Calculated ionisation energy, electron affinity and minimum direct gap are given for 15 films with (010) faces that contain oxygen. The calculations were done with PBE in CP2K 2026.2. Before these calculations, the structures had been relaxed with PBEsol.

```
crystal          crystal structure    film  ionisation energy (eV)  electron affinity (eV)  minimum direct gap (eV)
HfSnO4(010)                 P2_1/c   9.6 Å                   7.817                    5.33                     2.49
V2CdO6(010)                   C2/m   5.3 Å                   7.006                    4.87                     2.15
ZrGeO4(010)                   Cmmm  10.0 Å                   6.995                    6.44                     0.59
Ag2O3(010)                    Fdd2   9.6 Å                   6.831                    6.67                     0.33
V2O5(010)                     Pmmn  11.6 Å                   6.614                    5.37                     1.70
Sc2TiSiO7(010)                  Cm   8.7 Å                   6.360                    2.47                     3.90
Pt2GeCO2(010)                   Pc  10.8 Å                   6.157                    5.64                     0.69
Cd2SnO4(010)                  Pbam  14.9 Å                   5.872                    5.32                     0.55
MgZnO2(010)                     Cm   4.9 Å                   5.612                    3.42                     2.19
Ta2O5(010)                    Pmmn   6.5 Å                   5.575                    3.66                     3.05
Y2HfGeO7(010)                   Cm   4.6 Å                   4.911                    1.73                     3.33
LiYO2(010)                  P2_1/c   6.1 Å                   4.607                    1.71                     2.90
ScIn2Cu3O6(010)               C2/m   9.8 Å                   4.349                    3.73                     0.62
LaY3O6(010)                     Cm   5.5 Å                   3.841                    1.36                     2.50
HfO2(010)                   P2_1/c  10.4 Å                   3.591                    1.70                     1.89
```

Crystals with a higher ionisation energy mostly have a larger electron affinity as well. This is a tendency, not a strict rule. Against this tendency, the electron affinity of V2CdO6(010) (4.87 eV) is smaller than that of Pt2GeCO2(010) (5.64 eV), although V2CdO6(010) has a higher ionisation energy (7.006 eV against 6.157 eV). A mean ionisation energy of 4.453 eV is obtained for the 3 crystals that contain yttrium. The remaining crystals give 6.065 eV.